**Values of shear modulus and bulk modulus across crystals that contain tin**

Below are calculated shear modulus and bulk modulus for 10 crystals that contain tin. The method throughout is PBE+D3(BJ), and the code is VASP.

```
crystal	structure	shear modulus (GPa)	bulk modulus (GPa)
SnO2	P4_2/mnm	85.1	181.1
Mo3SnS8	P-6m2	30.2	56.1
SnO	P4/nmm	26.4	42.2
ZrSnS4	P-3m1	25.4	37.9
ZrHfSn2S8	P3m1	22.9	37.2
Sn3Se4S2	R3	20.6	34.7
CdSnO2	I4mm	17.8	80.5
ZrPtSn2Se8	P2/m	16.4	34.1
SnPbI4	P2/m	7.1	14.2
SnPb3I8	P2/m	6.4	13.4
```

Crystals with a higher shear modulus tend to have a higher bulk modulus as well, though this is a tendency and not a strict rule. An exception to watch for is ZrSnS4. Its shear modulus of 25.4 GPa is above the 17.8 GPa of CdSnO2, and still its bulk modulus (37.9 GPa) is lower than that of CdSnO2 (80.5 GPa). The 3 crystals that contain oxygen have a mean bulk modulus of 101.3 GPa. The others average 32.5 GPa.